Calculated density, formation energy and mean nearest-neighbour distance for crystals of space group P6_3/mmc that contain manganese

For 9 crystals of space group P6_3/mmc that contain manganese, the density, formation energy and mean nearest-neighbour distance were calculated at the PET-OMat-S level using UPET. The results are collected in the following table.

```
crystal  density (g/cm³)  formation energy (eV/atom)  mean nearest-neighbour distance (Å)
MnCoSn              8.67                      −0.002                               2.5797
ScMn2               6.10                      −0.178                               2.5562
NbMn2               8.51                      −0.190                               2.5071
Mn3Pt              12.31                      −0.210                               2.4748
ZrMn2               7.75                      −0.241                               2.5938
MnNiGe              8.21                      −0.244                               2.4423
TiMn2               6.93                      −0.321                               2.4705
MnCoSi              6.93                      −0.431                               2.3586
MnNiSi              6.83                      −0.446                               2.3707
```

Of all entries, MnCoSn has the highest formation energy (−0.002 eV/atom) and MnNiSi the lowest (−0.446 eV/atom). As a rule, though not without exception, a crystal with a larger mean nearest-neighbour distance also has a higher formation energy. Compare ZrMn2 and ScMn2: the mean nearest-neighbour distance is 2.5938 Å for ZrMn2 and 2.5562 Å for ScMn2, so ZrMn2 has the larger mean nearest-neighbour distance. Its formation energy, however, is lower: −0.241 eV/atom against −0.178 eV/atom.